Calculated mean nearest-neighbour distance and surface energy of films with (10-10) faces

The following table summarises the mean nearest-neighbour distance and surface energy of 6 films with (10-10) faces, each calculated with SevenNet-0 as implemented in SevenNet.

```
crystal        crystal structure    film  mean nearest-neighbour distance (Å)  surface energy (J/m²)
TiMoC2(10-10)               R-3m   3.5 Å                                2.044                    2.4
Co(10-10)                    hcp  10.6 Å                                2.457                    2.0
Al3Ni2(10-10)              P-3m1   7.0 Å                                2.369                    1.7
BeO(10-10)              wurtzite   4.7 Å                                1.514                    0.7
GaP(10-10)              wurtzite  10.0 Å                                2.340                    0.6
GaAs(10-10)             wurtzite   7.0 Å                                2.436                    0.5
```

We find no clear connection between the surface energy and the mean nearest-neighbour distance for these crystals. The mean nearest-neighbour distance is largest for Co(10-10) (2.457 Å) and smallest for BeO(10-10) (1.514 Å).